Calculations with PBEsol in Quantum ESPRESSO 7.5 gave the maximum atomic spin moment and density of states near the Fermi level of 11 point defects in crystals that contain nickel shown in the table.

| crystal | crystal structure | defect | max. spin moment of an atom (μB) | DOS within 0.4 eV of the Fermi level (states/eV per atom) |
|---|---|---|---|---|
| MnNiSb | half-Heusler | Sb interstitial, cell of 25 atoms | 3.5 | 0.45 |
| MnInNi2 | Heusler | In-on-Mn antisite, cell of 32 atoms | 3.4 | 0.66 |
| MnNiP | P-62m | 16.7% Se | 2.2 | 0.68 |
| Ni2B | I4/mcm | 25% Co | 0.7 | 0.76 |
| Fe2Ni | I4/mmm | 25% Co | 2.7 | 0.82 |
| FeNi2Pd | P4/mmm | Ni-on-Fe antisite, cell of 32 atoms | 3.1 | 0.93 |
| AlCoNi | P3m1 | Ni-on-Co antisite, cell of 27 atoms | 1.2 | 0.97 |
| Co5Ni4Pd | P3m1 | 8.33% Fe | 2.6 | 1.03 |
| LaNi5 | P6/mmm | 16.7% K | 0.4 | 1.12 |
| TiNi4Mo | F-43m | Ti vacancy, cell of 23 atoms | 0.3 | 1.44 |
| Ni | hcp | 6.25% Cu | 0.7 | 1.55 |

The largest value of maximum atomic spin moment belongs to the Sb interstitial in MnNiSb (3.5 μB), the smallest to the Ti vacancy in TiNi4Mo (0.3 μB). The data show a general tendency for density of states near the Fermi level to fall as maximum atomic spin moment rises. One exception: maximum atomic spin moment is 2.6 μB for Co5Ni4Pd with 8.33% Fe and 0.7 μB for Ni2B with 25% Co, while density of states near the Fermi level is 1.03 states/eV per atom for Co5Ni4Pd with 8.33% Fe and 0.76 states/eV per atom for Ni2B with 25% Co, so the density of states near the Fermi level of Co5Ni4Pd with 8.33% Fe is higher despite its larger maximum atomic spin moment. Mean maximum atomic spin moment: 3.0 μB for the 3 crystals that contain manganese, 1.5 μB for the rest.